Ionisation energy, electron affinity and band gap, films that contain bismuth

Calculated ionisation energy, electron affinity and band gap of 8 films that contain bismuth. Method LDA, program CP2K. Crystal structures relaxed with PBEsol before these calculations.

```
crystal           crystal structure    film  ionisation energy (eV)  electron affinity (eV)  band gap (eV)
Na6BiSb(11-20)                P-6m2   5.4 Å                    3.15                   2.749            0.4
Tl2BiSbSe4(010)                C2/m   8.4 Å                    4.80                   3.818            1.0
Ga3Bi2P(100)                   Imm2   4.2 Å                    4.91                   3.926            1.0
TiAlBi2O6(11-20)                R-3  11.1 Å                    5.04                   4.051            1.0
Ga2In2BiP3(010)                  Cm  10.2 Å                    4.88                   4.247            0.6
NaBiTe2(11-20)                  R3m   7.9 Å                    5.09                   4.259            0.8
Al3InBi3As(010)                  Cm  11.1 Å                    4.70                   4.291            0.4
BiVO4(001)                   I4_1/a   8.7 Å                    7.48                   5.614            1.9
```

Mostly, a crystal with a higher ionisation energy also has a larger band gap. An exception is NaBiTe2(11-20): its ionisation energy is higher than that of Tl2BiSbSe4(010) (5.09 eV against 4.80 eV), yet its band gap is smaller (0.8 eV against 1.0 eV).